### Calculated minimum direct gaps for crystals of space group R-3c

The values in the table are computed ones: the minimum direct gaps of 10 crystals of space group R-3c, from PBEsol+D3(BJ) runs in GPAW. We did not relax the structures with the same method. They had been relaxed with PBEsol before these calculations. The mean atomic mass in the table is not a result of the calculations but follows directly from the formula.

```
crystal  minimum direct gap (eV)  mean atomic mass (u)
Ga2S3                        0.8                  47.1
Al2O3                        6.0                  20.4
In2O3                        1.2                  55.5
Cs6Br4O                      2.0                 103.0
AlGaS3                       1.4                  38.6
CdCO3                        3.7                  34.5
AlGaO3                       3.0                  28.9
AgNO3                        1.6                  34.0
LiNO3                        3.4                  13.8
NaNO3                        3.3                  17.0
```

The mean atomic mass and the minimum direct gap broadly run against each other here. Where the mean atomic mass is higher, the minimum direct gap is mostly smaller. The tendency does not hold for Al2O3 and LiNO3. The mean atomic mass of Al2O3 is higher, 20.4 u compared with 13.8 u, but its minimum direct gap, 6.0 eV, is larger than that of LiNO3, 3.4 eV.